The density, density of states near the Fermi level and mean nearest-neighbour distance of crystals that contain tantalum

Using WC in GPAW 26.7.0, we obtain the density, density of states near the Fermi level and mean nearest-neighbour distance of 14 crystals that contain tantalum. The table below lists the results. We take the mean atomic mass directly from the formula rather than from the calculations.

```
crystal             density (g/cm³)  DOS within 0.2 eV of the Fermi level (states/eV per atom)  mean nearest-neighbour distance (Å)  mean atomic mass (u)
Ta4W5 (P-3m1)                18.368                                                        0.6                                 2.74                   183
Ta3Sn (Cu3Au type)           14.981                                                        1.0                                 2.96                   165
TaAs (WC type)               12.370                                                        0.1                                 2.61                   128
TiTaWMo (Cmm2)               13.129                                                        1.1                                 2.71                   127
HfTaGe2 (P4/mmm)             11.320                                                        0.5                                 2.64                   126
HfTaC (P3m1)                 13.962                                                        0.9                                 2.21                   124
TaAl2Pt (I4/mmm)             11.436                                                        0.6                                 2.80                   107
TaP (WC type)                11.273                                                        0.1                                 2.52                   106
TaSe4 (P4/mcc)                7.455                                                        0.3                                 2.57                    99
TaN (WC type)                15.141                                                        0.0                                 2.22                    97
TaN (NiAs type)              15.412                                                        0.2                                 2.20                    97
TiTaC (P3m1)                 10.092                                                        1.0                                 2.14                    80
TiTaC2 (P4/mmm)               9.970                                                        0.3                                 2.18                    63
TaS4 (P4/mcc)                 5.614                                                        0.2                                 2.26                    62
```

Crystals with a higher mean atomic mass tend to have a larger mean nearest-neighbour distance as well, though the relation is not strict. Compared with TaAl2Pt, TaAs has a higher mean atomic mass, 128 u against 107 u, but a mean nearest-neighbour distance that is smaller, 2.61 Å against 2.80 Å. HfTaC and TaSe4 form a further exception: HfTaC has the higher mean atomic mass (124 u against 99 u), yet its mean nearest-neighbour distance of 2.21 Å is smaller than the 2.57 Å of TaSe4. The mean nearest-neighbour distance ranges from 2.14 Å for TiTaC to 2.96 Å for Ta3Sn.